# Minimum direct gap and formation energy of crystals that contain hafnium

For 9 crystals that contain hafnium I have put together the minimum direct gap and formation energy below. None of these numbers are measured. They come from r2SCAN calculations run in VASP. Only the mean atomic mass is not a calculated value here. It is taken from the formula of each crystal.

```
crystal              minimum direct gap (eV)  formation energy (eV/atom)  mean atomic mass (u)
HfSi7C8 (R3m)                           1.41                      -0.279                  29.4
HfCd2Cu4SnS8 (Amm2)                     0.73                      -0.724                  64.5
ZrHf3S8 (P-42m)                         1.24                      -1.552                  73.6
Ca2HfSe4 (I4/mmm)                       0.67                      -1.695                  82.1
HfSi2PbO8 (P3)                          2.34                      -2.522                  47.5
HfSnO4 (Cmmm)                           3.03                      -2.893                  60.2
ZrHfSi2O8 (P422)                        3.94                      -3.359                  37.8
Ca2HfTiO6 (P4/mmm)                      2.54                      -3.487                  40.3
SrCaHf2O6 (P4/mmm)                      4.66                      -3.654                  58.1
```

On the whole, the minimum direct gap goes down as the formation energy goes up: where the formation energy is higher, the minimum direct gap is mostly smaller. Compare HfSi7C8 with Ca2HfSe4: the formation energy is -0.279 eV/atom for HfSi7C8 and -1.695 eV/atom for Ca2HfSe4, so HfSi7C8 has the higher formation energy. Even so, its minimum direct gap of 1.41 eV is larger than the 0.67 eV of Ca2HfSe4. Among the 5 crystals that contain oxygen, the minimum direct gap averages 3.30 eV, while the other crystals average 1.01 eV.